# Computed Debye temperature, entropy at 298 K, heat capacity at 300 K and refractive index of crystals that contain aluminium

Each row of the table is one of 6 crystals that contain aluminium, and the columns give the Debye temperature, entropy at 298 K, heat capacity at 300 K and refractive index. All values come from calculations with LDA, run in VASP.

| crystal | structure | elastic Debye temperature (K) | entropy at 298 K (J/(K·mol of atoms)) | isobaric heat capacity at 300 K (J/(K·mol of atoms)) | long-wavelength refractive index |
|---|---|---|---|---|---|
| AlSb | zinc blende | 284.4 | 33 | 22.8 | 3.4 |
| AlAs | zinc blende | 386.4 | 27 | 22.0 | 3.1 |
| AlP | zinc blende | 540.7 | 21 | 20.6 | 2.9 |
| AlN | zinc blende | 914.0 | 10 | 15.0 | 2.1 |
| AlN | wurtzite | 930.1 | 10 | 15.0 | 2.1 |
| VAlO4 | Cmcm | 664.6 | 14 | 16.9 | 2.0 |

In most cases, a crystal whose heat capacity at 300 K is higher also has a refractive index that is higher, although there are exceptions. Compare VAlO4 with AlN (zinc blende). Although VAlO4 has the higher heat capacity at 300 K (16.9 J/(K·mol of atoms), against 15.0 J/(K·mol of atoms) for AlN (zinc blende)), its refractive index of 2.0 is lower than the 2.1 of AlN (zinc blende).

The refractive index increases step by step along AlN (zinc blende) 2.1, AlP 2.9, AlAs 3.1, AlSb 3.4, where one element is exchanged for the one below it in the same group. The refractive index ranges from 2.0 for VAlO4 to 3.4 for AlSb.